**Computed maximum atomic spin moment, defect formation energy and gap between filled and empty levels for point defects in crystals that contain boron**

I calculated the maximum atomic spin moment, defect formation energy and gap between filled and empty levels of 6 point defects in crystals that contain boron with PBE in GPAW 26.7.0 and list the results in the table below.

```
crystal  crystal structure                              defect  max. spin moment of an atom (μB)  defect formation energy (eV)  gap between filled and empty levels (eV)
B2SbAs                 R3m        As vacancy, cell of 27 atoms                             0.069                          5.39                                      0.00
B4SbP3               P-43m         P vacancy, cell of 31 atoms                             0.033                          5.26                                      0.00
B6P                   R-3m         P vacancy, cell of 27 atoms                             0.243                          6.36                                      0.03
BN                wurtzite    H interstitial, cell of 37 atoms                             0.153                          5.26                                      1.10
BP                       –  P vacancy, sheet, cell of 31 atoms                             0.056                          6.59                                      0.00
Na3BN2              P2_1/c    B interstitial, cell of 25 atoms                             0.078                          2.59                                      0.42
```

Among the crystals, 3 contain phosphorus. Their mean gap between filled and empty levels is 0.01 eV, compared with 0.51 eV for the others. I observe a tendency for the gap between filled and empty levels to increase along with the maximum atomic spin moment, with some exceptions. An exception is found for the P vacancy in B6P and the H interstitial in BN: the maximum atomic spin moment of the P vacancy in B6P is larger (0.243 μB against 0.153 μB), yet its gap between filled and empty levels is smaller (0.03 eV against 1.10 eV). I consider neutral defects only, with energies taken relative to the pure elements as the reservoirs for exchanged atoms.